With the unnamed code, the ionisation energy, electron affinity and mean nearest-neighbour distance were computed at the PBEsol level for 8 films that contain nickel, which are collected in the following table.

| crystal | crystal structure | film | ionisation energy (eV) | electron affinity (eV) | mean nearest-neighbour distance (Å) |
|---|---|---|---|---|---|
| LaNiBi(110) | half-Heusler | 4.7 Å | 3.29 | 2.68 | 2.498 |
| Na2LiNi3O6(001) | P-1 | 6.2 Å | 3.44 | 3.35 | 1.966 |
| BaY2NiO5(100) | Immm | 3.7 Å | 3.56 | 2.56 | 2.149 |
| ScNiSb(110) | half-Heusler | 14.9 Å | 3.92 | 3.85 | 2.554 |
| Ti2Ni2SiGe(110) | – | 8 Å, Si at the surface | 4.09 | 4.04 | 2.342 |
| SrNiO3(10-10) | P6_3mc | 13.9 Å | 4.14 | 3.11 | 1.998 |
| NbNiO4(001) | P2/c | 7.5 Å | 6.98 | 6.63 | 1.850 |
| BaNiF6(11-20) | R-3m | 11.0 Å | 8.31 | 7.24 | 1.902 |

For most crystals in the table, a larger electron affinity is accompanied by a higher ionisation energy. One deviation is found for ScNiSb(110) and SrNiO3(10-10). The electron affinity is 3.85 eV for ScNiSb(110) and 3.11 eV for SrNiO3(10-10), while the ionisation energy is 3.92 eV and 4.14 eV, so the ionisation energy of ScNiSb(110) is lower despite its larger electron affinity. The largest electron affinity in the table is found for BaNiF6(11-20) (7.24 eV), the smallest for BaY2NiO5(100) (2.56 eV).